# Point defects in crystals that contain antimony compared by outward shift of the neighbours and defect formation energy

We report outward shift of the neighbours and defect formation energy of 12 point defects in crystals that contain antimony, all computed with SevenNet-0 using SevenNet.

| crystal | crystal structure | defect | mean outward shift of neighbours (Å) | defect formation energy (eV) |
|---|---|---|---|---|
| Ga5SbAs4 | R3m | As vacancy (site 4 of 4), cell of 29 atoms | −0.26 | 2.614 |
| Ga3SbAsP | P3m1 | P vacancy, cell of 23 atoms | −0.45 | 1.454 |
| BiSbTe2Se | – | Sb vacancy (next to 2 Se and 4 Te), sheet, cell of 19 atoms | −0.06 | 1.157 |
| BiSbTe3 | – | Sb vacancy, sheet, cell of 19 atoms | 0.14 | 0.926 |
| AlGa5Sb6 | C222 | Sb-on-Ga antisite (site 1 of 3), cell of 24 atoms | 0.20 | 0.889 |
| GaInSb2 | P-4m2 | Sb-on-Ga antisite, cell of 32 atoms | 0.20 | 0.712 |
| Li3Sb | Fm-3m | Li vacancy (next to 4 Li and 4 Sb), cell of 31 atoms | −0.35 | 0.681 |
| Mn2CoCuSb2 | R3m | Co vacancy, cell of 23 atoms | −0.05 | 0.620 |
| Li2PtSb | F-43m | Li-on-Pt antisite, cell of 32 atoms | 0.03 | 0.470 |
| B2SbAs | R3m | B vacancy (next to 3 As and 1 Sb), cell of 27 atoms | 0.01 | 0.332 |
| SrCuSb | P6_3/mmc | Cu vacancy, cell of 23 atoms | −0.06 | 0.263 |
| BiSb3Te3S3 | – | S-on-Te antisite (site 1 of 3), sheet, cell of 20 atoms | −0.02 | −0.132 |

No clear trend links the outward shift of the neighbours to the defect formation energy for these crystals. Extremes of defect formation energy: the As vacancy in Ga5SbAs4 at 2.614 eV and the S-on-Te antisite in BiSb3Te3S3 at −0.132 eV.

Only neutral defects are considered, with atoms exchanged with the pure elements.